Crystals of space group Immm: calculated minimum optical phonon frequency, density of states near the Fermi level and shear modulus

We calculated the minimum optical phonon frequency, density of states near the Fermi level and shear modulus of 18 crystals of space group Immm with PBEsol in the unnamed plane-wave code. The table gives the values.

| crystal | min. optical phonon at Γ (cm⁻¹) | DOS within 0.2 eV of the Fermi level (states/eV per atom) | shear modulus (GPa) |
|---|---|---|---|
| WB4 | 312.3 | 0.079 | 258.4 |
| MoB4 | 329.9 | 0.082 | 252.2 |
| La5As4P | 63.1 | 0.118 | 42.8 |
| Y2TaP3O | -111.0 | 0.138 | 48.5 |
| Sr2MnO3 | 126.5 | 0.186 | 65.8 |
| Hf3CN2 | 136.7 | 0.257 | 187.3 |
| Zr3CN2 | 187.2 | 0.286 | 171.2 |
| Hf2Ta3C5 | 102.6 | 0.298 | 223.6 |
| Ta2NbC3 | 126.1 | 0.313 | 224.0 |
| Ti3CN2 | 252.4 | 0.352 | 207.5 |
| Cu4Pt | 86.9 | 0.365 | 60.3 |
| VMo3 | 188.2 | 0.503 | 114.2 |
| ZrHf2MoPb2 | 38.1 | 0.515 | 27.1 |
| HfSi2 | 168.7 | 0.558 | 79.6 |
| VPt2 | 110.0 | 0.678 | 133.7 |
| AlMo3 | 159.9 | 0.736 | 104.4 |
| Ba3LaPb2 | 31.9 | 1.000 | 12.3 |
| Ba3LaBi2 | 35.3 | 1.050 | 15.0 |

Crystals with a higher minimum optical phonon frequency mostly had a higher shear modulus as well. VMo3 did not follow this tendency. Its minimum optical phonon frequency was higher than that of Ta2NbC3 (188.2 cm⁻¹ against 126.1 cm⁻¹), yet its shear modulus was lower, at 114.2 GPa against 224.0 GPa.

A negative number in the phonon table denoted an imaginary frequency. We read each such case as a sign that the structure was unstable in this form.